The following table holds the maximum atomic spin moment, gap between filled and empty levels and substitution energy of 19 manganese-doped crystals. Each value was obtained from an r2SCAN calculation in VASP.

```json
[
  {"crystal": "CaF2", "crystal structure": "fluorite", "defect": "Mn-doped, cell of 24 atoms", "max. spin moment of an atom (μB)": 4.655, "gap between filled and empty levels (eV)": 5.027, "substitution energy (eV)": 4.24},
  {"crystal": "YSc3AlN5", "crystal structure": "Cm", "defect": "Mn-doped, cell of 30 atoms", "max. spin moment of an atom (μB)": 3.682, "gap between filled and empty levels (eV)": 0.242, "substitution energy (eV)": 3.48},
  {"crystal": "GaAlN2", "crystal structure": "P3m1", "defect": "Mn-doped, cell of 48 atoms", "max. spin moment of an atom (μB)": 3.598, "gap between filled and empty levels (eV)": 0.000, "substitution energy (eV)": 3.36},
  {"crystal": "ScBiSb2Se6", "crystal structure": "–", "defect": "Mn-doped, sheet, cell of 40 atoms", "max. spin moment of an atom (μB)": 4.004, "gap between filled and empty levels (eV)": 0.257, "substitution energy (eV)": 3.35},
  {"crystal": "SiC", "crystal structure": "P6_3mc", "defect": "Mn-doped, cell of 32 atoms", "max. spin moment of an atom (μB)": 3.056, "gap between filled and empty levels (eV)": 0.000, "substitution energy (eV)": 2.82},
  {"crystal": "Na2MoO4", "crystal structure": "spinel", "defect": "Mn-doped, cell of 28 atoms", "max. spin moment of an atom (μB)": 4.416, "gap between filled and empty levels (eV)": 0.000, "substitution energy (eV)": 2.18},
  {"crystal": "SiGe", "crystal structure": "zinc blende", "defect": "Mn-doped, cell of 32 atoms", "max. spin moment of an atom (μB)": 3.715, "gap between filled and empty levels (eV)": 0.000, "substitution energy (eV)": 1.59},
  {"crystal": "GaN", "crystal structure": "zinc blende", "defect": "Mn-doped, cell of 32 atoms", "max. spin moment of an atom (μB)": 3.716, "gap between filled and empty levels (eV)": 0.000, "substitution energy (eV)": 1.46},
  {"crystal": "CoSi", "crystal structure": "P2_13", "defect": "Mn-doped, cell of 32 atoms", "max. spin moment of an atom (μB)": 3.655, "gap between filled and empty levels (eV)": 0.000, "substitution energy (eV)": 1.11},
  {"crystal": "Mg5Te3Se2", "crystal structure": "R-3m", "defect": "Mn-doped, cell of 30 atoms", "max. spin moment of an atom (μB)": 4.429, "gap between filled and empty levels (eV)": 0.923, "substitution energy (eV)": 1.02},
  {"crystal": "AlTlS2", "crystal structure": "P6_3/mmc", "defect": "Mn-doped, cell of 32 atoms", "max. spin moment of an atom (μB)": 3.876, "gap between filled and empty levels (eV)": 0.000, "substitution energy (eV)": 1.00},
  {"crystal": "LiGa2AgTe4", "crystal structure": "I-4", "defect": "Mn-doped, cell of 32 atoms", "max. spin moment of an atom (μB)": 4.188, "gap between filled and empty levels (eV)": 0.000, "substitution energy (eV)": 0.33},
  {"crystal": "NaFeO2", "crystal structure": "P4_12_12", "defect": "Mn-doped, cell of 32 atoms", "max. spin moment of an atom (μB)": 3.818, "gap between filled and empty levels (eV)": 0.860, "substitution energy (eV)": -0.16},
  {"crystal": "Cu2ZnSnS4", "crystal structure": "I-42m", "defect": "Mn-doped, cell of 32 atoms", "max. spin moment of an atom (μB)": 3.970, "gap between filled and empty levels (eV)": 0.000, "substitution energy (eV)": -0.34},
  {"crystal": "KFeSe2", "crystal structure": "C2/c", "defect": "Mn-doped, cell of 32 atoms", "max. spin moment of an atom (μB)": 3.512, "gap between filled and empty levels (eV)": 0.061, "substitution energy (eV)": -0.42},
  {"crystal": "Cd4SeS3", "crystal structure": "Pmm2", "defect": "Mn-doped, cell of 32 atoms", "max. spin moment of an atom (μB)": 4.384, "gap between filled and empty levels (eV)": 1.254, "substitution energy (eV)": -0.58},
  {"crystal": "CdS", "crystal structure": "rock salt", "defect": "Mn-doped, cell of 32 atoms", "max. spin moment of an atom (μB)": 4.458, "gap between filled and empty levels (eV)": 0.348, "substitution energy (eV)": -0.61},
  {"crystal": "FeBO3", "crystal structure": "R-3c", "defect": "Mn-doped, cell of 40 atoms", "max. spin moment of an atom (μB)": 4.112, "gap between filled and empty levels (eV)": 0.000, "substitution energy (eV)": -0.92},
  {"crystal": "Ge3N4", "crystal structure": "Fd-3m", "defect": "Mn-doped, cell of 28 atoms", "max. spin moment of an atom (μB)": 2.945, "gap between filled and empty levels (eV)": 1.727, "substitution energy (eV)": -1.15}
]
```

Of all crystals in the table, Mn-doped CaF2 has the highest substitution energy, at 4.24 eV. The lowest substitution energy belongs to Mn-doped Ge3N4, at -1.15 eV. The gap between filled and empty levels does not follow the substitution energy in any evident way.

The defect energies are for neutral defects. They assume that atoms are exchanged with the pure elements.